Below you'll find change in volume per atom and distance to the site's neighbours of 10 point defects in crystals that contain aluminium, as calculated with PET-OMAD-S+D3(BJ) in UPET.

```
crystal      crystal structure                                                                defect  change in volume (%)  mean distance to neighbours (Å)
YSc2AlN4                   R3m                                            Ti-doped, cell of 32 atoms                -2.564                             2.16
Al2Te3                      R3                                                              6.25% Mg                -0.274                             2.78
GaAlN2                    P3m1  Ge-doped, +1.6% biaxial strain in the (0001) plane, cell of 32 atoms                 0.186                             1.90
Sc7AlN8                   C2/m                                             O-doped, cell of 32 atoms                -0.197                             2.23
Y2AlGaN4                  P2/m                                            Ti-doped, cell of 32 atoms                -0.127                             2.13
LiAlO2                P4_12_12                                                                25% Mg                 5.231                             2.00
Al2Ga3SbAs4                R3m                                             C-doped, cell of 30 atoms                -4.094                             2.02
AlP                zinc blende                                            Zn-doped, cell of 32 atoms                -0.195                             2.33
AlGaPN                    P3m1    Sn-doped, +2% biaxial strain in the (0001) plane, cell of 36 atoms                 0.989                             2.13
Al2AsP                      Cm                                                              5.56% Cd                 1.075                             2.53
```

The largest distance to the site's neighbours in the table belongs to Al2Te3 with 6.25% Mg at 2.78 Å, and the smallest to Ge-doped GaAlN2 at 1.90 Å. Comparing distance to the site's neighbours with change in volume per atom across the table, I don't see a clear pattern. If you take the 4 crystals that contain gallium, their distance to the site's neighbours averages 2.04 Å, while the rest come to 2.34 Å. Between LiAlO2 with 25% Mg and C-doped Al2Ga3SbAs4 there is little difference in distance to the site's neighbours (2.00 Å vs. 2.02 Å), but a clear one in change in volume per atom (5.231 % vs. -4.094 %).